Mean nearest-neighbour distance, density and formation energy across crystals of four elements

Below are 14 crystals of four elements. For each, mean nearest-neighbour distance, density and formation energy were computed with SevenNet-l3i5 in SevenNet.

\begin{tabular}{lrrr}
\hline
crystal & mean nearest-neighbour distance (Å) & density (g/cm³) & formation energy (eV/atom) \\
\hline
Fe6Co2NiPt3 (Amm2) & 2.4824 & 11.956 & -0.192 \\
NiIr3Si3Ge (Pm) & 2.4088 & 11.503 & -0.567 \\
ScNbPb2O6 (P4/mmm) & 2.1700 & 7.726 & -2.216 \\
TiMoCN (P4/mmm) & 2.1377 & 7.053 & -0.711 \\
AlAu2BSe4 (I-4) & 2.2817 & 6.927 & -0.191 \\
Al4CoNiRu2 (I4/mmm) & 2.5500 & 6.898 & -0.670 \\
Sr2TaGaO6 (P4/mbm) & 2.1113 & 6.814 & -2.740 \\
AlIn3Cu4O8 (C2/m) & 1.9197 & 5.932 & -1.343 \\
Sr3HfTi2O9 (P-3m1) & 2.1398 & 5.848 & -3.211 \\
In3BiAs3P (Amm2) & 2.6814 & 5.537 & -0.071 \\
Ca2ZrSnO6 (I4/m) & 2.1556 & 4.801 & -2.691 \\
Li4Fe3MoP4 (Amm2) & 2.3767 & 4.050 & -0.631 \\
Mg2Cd2SeS3 (P3m1) & 2.5311 & 3.647 & -1.000 \\
CdSiH3F3 (Pmmm) & 1.7319 & 2.861 & -1.193 \\
\hline
\end{tabular}

At the top for mean nearest-neighbour distance stands In3BiAs3P, with 2.6814 Å. At the bottom stands CdSiH3F3, with 1.7319 Å. Crystals with a higher formation energy tend to have a larger mean nearest-neighbour distance. AlAu2BSe4 breaks the tendency. With -0.191 eV/atom, its formation energy is higher than the -0.670 eV/atom of Al4CoNiRu2. Its mean nearest-neighbour distance of 2.2817 Å is smaller than the 2.5500 Å of Al4CoNiRu2.